Films with (11-20) faces that contain sulfur: ionisation energy, electron affinity and band gap

For each of 10 films with (11-20) faces that contain sulfur, ionisation energy, electron affinity and band gap are given. These were obtained with r2SCAN, run in VASP. The geometries used here come from an earlier relaxation with PBE.

```json
[
  {"crystal": "ZnCdSeS(11-20)", "crystal structure": "P3m1", "film": "6.1 Å", "ionisation energy (eV)": 6.18, "electron affinity (eV)": 3.76, "band gap (eV)": 2.4},
  {"crystal": "Al2CS(11-20)", "crystal structure": "P3m1", "film": "6.9 Å", "ionisation energy (eV)": 5.04, "electron affinity (eV)": 3.15, "band gap (eV)": 1.9},
  {"crystal": "Pb5SeS4(11-20)", "crystal structure": "R-3m", "film": "8.6 Å", "ionisation energy (eV)": 4.86, "electron affinity (eV)": 3.25, "band gap (eV)": 1.6},
  {"crystal": "Pb3Se2S(11-20)", "crystal structure": "P-3m1", "film": "8.7 Å", "ionisation energy (eV)": 4.93, "electron affinity (eV)": 3.40, "band gap (eV)": 1.5},
  {"crystal": "PtTeS(11-20)", "crystal structure": "P3m1", "film": "3.8 Å", "ionisation energy (eV)": 4.89, "electron affinity (eV)": 4.07, "band gap (eV)": 0.8},
  {"crystal": "Mg2SeS(11-20)", "crystal structure": "R3m", "film": "8.3 Å", "ionisation energy (eV)": 6.55, "electron affinity (eV)": 3.05, "band gap (eV)": 3.5},
  {"crystal": "Pb5TeS4(11-20)", "crystal structure": "R-3m", "film": "8.6 Å", "ionisation energy (eV)": 4.86, "electron affinity (eV)": 3.30, "band gap (eV)": 1.6},
  {"crystal": "SnPb2SeS2(11-20)", "crystal structure": "P3m1", "film": "8.5 Å", "ionisation energy (eV)": 4.58, "electron affinity (eV)": 3.32, "band gap (eV)": 1.3},
  {"crystal": "Cd2HgSeS2(11-20)", "crystal structure": "P3m1", "film": "8.5 Å", "ionisation energy (eV)": 6.01, "electron affinity (eV)": 4.51, "band gap (eV)": 1.5},
  {"crystal": "CrAgS2(11-20)", "crystal structure": "R3m", "film": "7.1 Å", "ionisation energy (eV)": 5.40, "electron affinity (eV)": 4.90, "band gap (eV)": 0.5}
]
```

A larger band gap mostly goes with a smaller electron affinity here. Against this trend, the electron affinity of ZnCdSeS(11-20) (3.76 eV) is larger than that of Pb5SeS4(11-20) (3.25 eV), even though the band gap of ZnCdSeS(11-20) (2.4 eV) is larger than that of Pb5SeS4(11-20) (1.6 eV). The mean electron affinity is 3.32 eV for the 4 crystals that contain lead and 3.91 eV for all others.